# Computed minimum direct gap, effective hole mass and density of crystals that contain zinc

For 7 crystals that contain zinc, the minimum direct gap, effective hole mass and density listed in the table are results of calculations carried out with VASP at the PBEsol level.

```
crystal	structure	minimum direct gap (eV)	hole mass (mₑ)	density (g/cm³)
Zn6Te5Se	Cm	1.047	0.187	5.693
KZnInH6	P-6m2	1.637	0.982	2.808
VZn3N3	P6_3/mmc	0.473	0.152	5.798
MgZnAs2O7	C2	2.717	3.422	4.497
ZnSnS2	Pm	1.310	0.477	4.518
Zn6TeSe3S2	C2	1.279	0.258	5.134
MgZnSe2	Pmn2_1	1.814	0.366	4.239
```

Of the crystals in the table, VZn3N3 has the highest density, at 5.798 g/cm³, while KZnInH6 has the lowest, at 2.808 g/cm³. In most of these crystals a larger minimum direct gap is matched by a lower density, although this holds as a tendency rather than a rule. A counterexample is provided by MgZnAs2O7, whose minimum direct gap is larger than that of KZnInH6 (2.717 eV against 1.637 eV) while its density is higher (4.497 g/cm³ against 2.808 g/cm³).